# Calculated distance to the site's neighbours and change in volume per atom of bismuth-doped crystals

Calculations with r2SCAN+D3(BJ) in the unnamed code give the distance to the site's neighbours and change in volume per atom of the 15 bismuth-doped crystals shown in the table.

```
crystal	crystal structure	defect	mean distance to neighbours (Å)	change in volume (%)
WTeSe	P-6m2	Bi-doped, cell of 24 atoms	3.03	6.249
Sn2SeS3	R-3m	Bi-doped, cell of 24 atoms	3.00	1.294
TaSe2	R3m	Bi-doped, cell of 24 atoms	2.96	0.868
MoTeSe	P-6m2	Bi-doped, cell of 24 atoms	2.86	0.067
W2Mo2Te5Se3	Pm	Bi-doped, cell of 24 atoms	2.84	-0.442
GaS	P6_3/mmc	Bi-doped, cell of 32 atoms	2.72	3.754
GaSe	P6_3/mmc	Bi-doped, cell of 32 atoms	2.70	1.655
ZrSe3	P2_1/m	Bi-doped, cell of 32 atoms	2.70	-1.616
MoSeS	P6_3mc	Bi-doped, cell of 24 atoms	2.68	5.271
Ga4Te3Se	P-3m1	Bi-doped, cell of 48 atoms	2.67	-0.515
MoS2	R3m	Bi-doped, cell of 36 atoms	2.66	3.806
GeS2	Ibam	Bi-doped, cell of 36 atoms	2.59	1.514
GaN	wurtzite	Bi-doped, cell of 36 atoms	2.28	3.628
HgO	Pnma	Bi-doped, cell of 32 atoms	2.27	-0.248
SrZrO3	Pnma	Bi-doped, cell of 40 atoms	2.20	1.401
```

Change in volume per atom and distance to the site's neighbours are not clearly related in these crystals. The distance to the site's neighbours ranges from 2.20 Å for Bi-doped SrZrO3 to 3.03 Å for Bi-doped WTeSe. Averaged over the 9 crystals that contain selenium, the distance to the site's neighbours is 2.83 Å, compared with 2.45 Å for the rest.